Density of states near the Fermi level, maximum shift of a host atom and outward shift of the neighbours of tellurium vacancies

Listed below are 11 tellurium vacancies, each with its density of states near the Fermi level, maximum shift of a host atom and outward shift of the neighbours, all calculated with PBE as implemented in VASP.

\begin{tabular}{lrrrrr}
\hline
crystal & crystal structure & defect & DOS within 0.4 eV of the Fermi level (states/eV per atom) & max. shift of a host atom (Å) & mean outward shift of neighbours (Å) \\
\hline
CuBiTeO & P4/nmm & Te vacancy, cell of 31 atoms & 0.15 & 0.321 & -0.319 \\
AgInTe2 & R3m & Te vacancy (next to 1 Ag and 3 In), cell of 27 atoms & 0.40 & 0.528 & -0.268 \\
BiSb3Te6 & Cm & Te vacancy (site 2 of 6), cell of 29 atoms & 0.16 & 0.467 & -0.139 \\
AgSbTe2 & R-3m & Te vacancy, cell of 27 atoms & 0.28 & 0.288 & -0.125 \\
Ba2CuTeO2 & P4/mmm & Te vacancy, cell of 23 atoms & 0.16 & 0.104 & 0.002 \\
PtTeSe & P3m1 & Te vacancy, cell of 26 atoms & 0.37 & 0.097 & 0.014 \\
IrTeSe & R3 & Te vacancy (site 1 of 2), cell of 23 atoms & 0.57 & 0.200 & 0.032 \\
PtTe2 & CdI2 type & Te vacancy, cell of 26 atoms & 0.41 & 0.111 & 0.062 \\
Pt3Te5Se & R3 & Te vacancy (site 2 of 3), cell of 35 atoms & 0.41 & 0.107 & 0.066 \\
ZrTiPTe2 & – & Te vacancy (next to 1 Ti and 2 Zr), sheet, cell of 19 atoms & 0.51 & 0.147 & 0.078 \\
CuTe2 & Pa-3 & Te vacancy, cell of 23 atoms & 0.59 & 0.182 & 0.160 \\
\hline
\end{tabular}

The outward shift of the neighbours and the density of states near the Fermi level rise together in most cases, though not in every pair of crystals. The Te vacancy in Ba2CuTeO2 departs from this trend. Its outward shift of the neighbours is larger than that of the Te vacancy in AgInTe2 (0.002 Å against -0.268 Å), yet its density of states near the Fermi level is lower (0.16 states/eV per atom against 0.40 states/eV per atom).